**Crystals that contain tin: band gaps**

Below are band gaps of 10 crystals that contain tin. None of the values is measured. They were computed in GPAW with r2SCAN+D3(BJ). Before these calculations, each structure was relaxed with r2SCAN. Mean atomic mass is derived from the formula. It is not an output of the calculations.

| crystal | structure | mean atomic mass (u) | band gap (eV) |
|---|---|---|---|
| AuSn | NiAs type | 158 | 0.0 |
| InAg3Au3Sn | P-6m2 | 144 | 0.0 |
| MgSnBi2 | R3m | 140 | 0.0 |
| In2Sn | antifluorite | 116 | 0.0 |
| CdCu2SnTe4 | I-42m | 109 | 0.2 |
| CaSn3 | Cu3Au type | 99 | 0.0 |
| Sn2AsP | R3m | 86 | 0.9 |
| SnO2 | I-42d | 50 | 3.0 |
| Li2MgSnSe2S2 | Pc | 47 | 2.7 |
| GeSnO4 | P2_1/c | 43 | 1.8 |

The mean atomic mass and the band gap tend to move in opposite directions. Crystals with a higher mean atomic mass mostly have a smaller band gap. SnO2 and GeSnO4 form an exception. SnO2 has a higher mean atomic mass (50 u against 43 u). Its band gap is larger all the same (3.0 eV against 1.8 eV).